Crystals that contain beryllium: calculated band gaps

This table gives band gaps for 8 crystals that contain beryllium. The values are not measured. They were calculated with LDA, using Quantum ESPRESSO 7.5. All structures had first been relaxed with r2SCAN. The properties were then calculated with another method. The column with the mean atomic mass was not calculated. It is obtained from the formula of each crystal.

| crystal | mean atomic mass (u) | band gap (eV) |
|---|---|---|
| BeAu (P2_13) | 103.0 | 0.0 |
| BaBe2Sb2 (I4/mmm) | 79.8 | 0.0 |
| BeReN2 (P6_3/mmc) | 55.8 | 0.0 |
| Be3CdSeS3 (Amm2) | 39.3 | 1.5 |
| Mg3Be2CdTe6 (Cm) | 80.7 | 1.9 |
| BeSiN2 (I-42d) | 16.3 | 3.5 |
| BeSiN2 (Pca2_1) | 16.3 | 4.5 |
| BeO (wurtzite) | 12.5 | 7.7 |

Crystals with a larger band gap mostly have a lower mean atomic mass. This is a tendency, not a strict rule. Compare Mg3Be2CdTe6 and BeReN2. Mg3Be2CdTe6 has the larger band gap, 1.9 eV against 0.0 eV. Its mean atomic mass, however, is higher: 80.7 u against 55.8 u.